Computed band gap, mean nearest-neighbour distance and density for crystals of space group C2

This table gives calculated values, not measured ones: the band gap, mean nearest-neighbour distance and density of 8 crystals of space group C2, obtained with PBE in SIESTA. The mean atomic mass column derives from the formula of each crystal, not from the calculations.

| crystal | band gap (eV) | mean nearest-neighbour distance (Å) | density (g/cm³) | mean atomic mass (u) |
|---|---|---|---|---|
| Al4N3F3 | 2.8 | 1.8919 | 3.41 | 21 |
| Al2GaIn2P5 | 1.7 | 2.4334 | 3.63 | 51 |
| AlGa2InP4 | 1.6 | 2.4257 | 3.74 | 51 |
| Al2GaIn2As5 | 0.5 | 2.5343 | 4.61 | 73 |
| Al2GaIn2Sb5 | 0.2 | 2.7405 | 4.86 | 96 |
| Al2GaIn2N5 | 1.4 | 1.9732 | 5.44 | 42 |
| Ta2ZnO6 | 4.0 | 1.8957 | 7.52 | 58 |
| TaNb3P4 | 0.0 | 2.5427 | 7.56 | 73 |

The table shows a tendency for the mean nearest-neighbour distance to decrease as the band gap increases. The tendency does not hold between Al2GaIn2P5 and Al2GaIn2N5: the band gap is 1.7 eV for Al2GaIn2P5 and 1.4 eV for Al2GaIn2N5, but the mean nearest-neighbour distance is 2.4334 Å for Al2GaIn2P5 and 1.9732 Å for Al2GaIn2N5, so Al2GaIn2P5 has the larger mean nearest-neighbour distance. The mean nearest-neighbour distance ranges from 1.8919 Å for Al4N3F3 to 2.7405 Å for Al2GaIn2Sb5.